For 10 sheets that contain zirconium, the effective electron mass, effective hole mass and ionisation energy were calculated with r2SCAN+D3(BJ), using VASP 6.6.1. The results are collected in the following table.

| crystal | form | electron mass (mₑ) | hole mass (mₑ) | ionisation energy (eV) |
|---|---|---|---|---|
| ZrS2 | single layer | 0.521 | 0.28 | 6.8 |
| ZrIN | single layer | 0.303 | 0.33 | 6.2 |
| ZrNCl | single layer | 0.541 | 2.21 | 6.9 |
| ZrSn2S6 | single layer | 0.710 | 0.41 | 7.0 |
| ZrHf2Te2S4 | 2 layers | 0.458 | 0.25 | 5.8 |
| ZrHf3Se3S5 | 2 layers | 0.395 | 0.23 | 6.2 |
| ZrSeS | single layer | 0.468 | 0.23 | 6.2 |
| ZrHfTiS6 | 2 layers | 0.588 | 0.25 | 6.5 |
| ZrMo2O8 | 2 layers | 0.645 | 4.92 | 9.2 |
| ZrHfSn2S8 | 2 layers | 0.686 | 0.43 | 6.9 |

As a tendency, the ionisation energy increased along with the effective electron mass across the table. One exception was ZrHf2Te2S4: its effective electron mass was larger than that of ZrIN (0.458 mₑ against 0.303 mₑ), yet its ionisation energy, 5.8 eV, was lower than the 6.2 eV of ZrIN. The largest effective electron mass in the table was that of ZrSn2S6, 0.710 mₑ, and the smallest was that of ZrIN, 0.303 mₑ.